Calculated bulk modulus and density of crystals of space group Cm

In the table, 12 crystals of space group Cm are given with their bulk modulus and density, which were obtained from PET-MAD-S 1.6 calculations in UPET 0.3.1.

| crystal | bulk modulus (GPa) | density (g/cm³) |
|---|---|---|
| ScAl6InN8 | 178.12 | 3.9 |
| Ta2NbV2C5 | 218.45 | 9.9 |
| SiGe3Sn2 | 56.12 | 5.1 |
| Y3Sc2AlN6 | 150.27 | 5.1 |
| Ba2MgInSiGe | 38.89 | 4.6 |
| Mg3Zn4Cd2Se9 | 52.85 | 4.7 |
| Ge2Pb2TeSe3 | 22.51 | 6.5 |
| Ga6Bi5Sb | 43.23 | 6.9 |
| Si3GeC2 | 151.31 | 3.8 |
| Al3Ga3P2N4 | 147.59 | 4.2 |
| Al4AsP3 | 76.38 | 2.7 |
| Zr4Si7Ge | 113.89 | 5.2 |

Of all crystals in the table, Ge2Pb2TeSe3 has the lowest bulk modulus (22.51 GPa) and Ta2NbV2C5 the highest (218.45 GPa). In this table, density and bulk modulus do not appear to be related in any clear way. Averaged over the 3 crystals that contain nitrogen, the bulk modulus is 158.66 GPa. For the remaining crystals, the average is 85.96 GPa.